**Computed longitudinal speed of sound, Debye temperature and volume per atom for a set of crystals that contain antimony**

For 7 crystals that contain antimony, the longitudinal speed of sound, Debye temperature and volume per atom were calculated with r2SCAN, using VASP. The table collects the results.

```
crystal           structure  longitudinal speed of sound (km/s)  elastic Debye temperature (K)  volume per atom (Å³)
AlIn2Sb3               P3m1                                 4.0                            228                  33.2
GaIn2Sb3               P3m1                                 3.8                            216                  33.2
AlTlSb2               P-4m2                                 3.6                            205                  33.1
In3Sb2As               Imm2                                 3.8                            215                  32.9
Al3GaSb4               Amm2                                 4.7                            290                  29.4
GaIn2SbP2              P3m1                                 4.7                            291                  26.7
NaSbO3     cubic perovskite                                 8.0                            687                  11.9
```

In general, the volume per atom is smaller where the longitudinal speed of sound is higher, though not in every case. Compare AlIn2Sb3 with AlTlSb2: a higher longitudinal speed of sound for AlIn2Sb3 (4.0 km/s against 3.6 km/s) comes with a larger volume per atom (33.2 Å³ against 33.1 Å³).